This table lists 8 point defects in crystals that contain oxygen. For each one it gives the maximum gap near the Fermi level and maximum atomic spin moment. All values were calculated with r2SCAN in VASP. Structures first, then these numbers. The structures were relaxed with PBEsol.

```
crystal    crystal structure                                      defect  max. gap near the Fermi level (eV)  max. spin moment of an atom (μB)
ZrHf3O8                 Pmm2                   Y-doped, cell of 24 atoms                               4.917                             0.082
HfZn2GeO6                 R3  Zn vacancy (site 2 of 2), cell of 39 atoms                               3.885                             0.171
SiO2                  rutile                                     12.5% F                               3.583                             0.357
ZrO2                  Pca2_1                                      25% Nb                               3.113                             0.797
GdTaO4                  C2/c                   N-doped, cell of 24 atoms                               2.524                             6.753
MgZnO2                    Pm                   N-doped, cell of 24 atoms                               2.262                             0.391
Al2CuO4                 Imma                Cu vacancy, cell of 27 atoms                               2.258                             0.926
TiGeO4                  Cmmm                Ge vacancy, cell of 23 atoms                               1.642                             0.885
```

- The maximum atomic spin moment and the maximum gap near the Fermi level mostly pull in opposite directions. The crystals with the larger maximum atomic spin moment tend to have the smaller maximum gap near the Fermi level.
- Here's an exception. The maximum atomic spin moment of N-doped GdTaO4, 6.753 μB, is larger than the 0.885 μB of the Ge vacancy in TiGeO4. Even so, the maximum gap near the Fermi level of N-doped GdTaO4 is larger: 2.524 eV, where the Ge vacancy in TiGeO4 has 1.642 eV.
- The maximum gap near the Fermi level runs from 1.642 eV for the Ge vacancy in TiGeO4 up to 4.917 eV for Y-doped ZrHf3O8.